## Computed density of states near the Fermi level and elastic constant C11 for crystals of the Cu3Au type

The table lists the density of states near the Fermi level and elastic constant C11 of 10 crystals of the Cu3Au type, calculated with PW91 in SIESTA.

| crystal | DOS within 0.2 eV of the Fermi level (states/eV per atom) | C11 (GPa) |
|---|---|---|
| LuIn3 | 0.4 | 83 |
| YIn3 | 0.5 | 85 |
| TaAg3 | 1.9 | 134 |
| Ti3Au | 1.7 | 161 |
| Mn3Si | 1.1 | 189 |
| Pt3Pb | 0.3 | 212 |
| AgPt3 | 1.0 | 245 |
| LiPt3 | 0.6 | 256 |
| TaRu3 | 1.2 | 399 |
| TaIr3 | 0.4 | 518 |

Of all entries, TaAg3 reaches the highest density of states near the Fermi level (1.9 states/eV per atom), while Pt3Pb shows the lowest (0.3 states/eV per atom). Sorting by density of states near the Fermi level leaves the elastic constant C11 without a recognizable pattern.